**Films that contain phosphorus with their calculated ionisation energy and electron affinity**

This table gives calculated ionisation energy and electron affinity for 7 films that contain phosphorus. The method is LDA, and the calculations were done in VASP. Before these calculations, the structures had been relaxed with PBEsol.

| crystal | crystal structure | film | ionisation energy (eV) | electron affinity (eV) |
|---|---|---|---|---|
| B2PN(11-20) | R3m | 8.7 Å | 5.014 | 4.90 |
| CaLiP(10-10) | P-62m | 6.0 Å | 3.286 | 2.59 |
| AlGa2In2P5(010) | Imm2 | 6.0 Å | 5.375 | 5.21 |
| Al5As4P(100) | Imm2 | 6.0 Å | 5.561 | 5.33 |
| AsP(11-20) | R3m | 9.1 Å | 5.157 | 5.01 |
| Nb2AsP(010) | Imm2 | 3.4 Å | 5.119 | 5.06 |
| BP(10-10) | wurtzite | 8.3 Å | 5.313 | 4.69 |

The ionisation energy ranges from 3.286 eV for CaLiP(10-10) to 5.561 eV for Al5As4P(100). Crystals with a higher ionisation energy tend to have a larger electron affinity as well. BP(10-10) and Nb2AsP(010) go against this. Although BP(10-10) has the higher ionisation energy of the two (5.313 eV and 5.119 eV), its electron affinity of 4.69 eV is smaller than the 5.06 eV of Nb2AsP(010).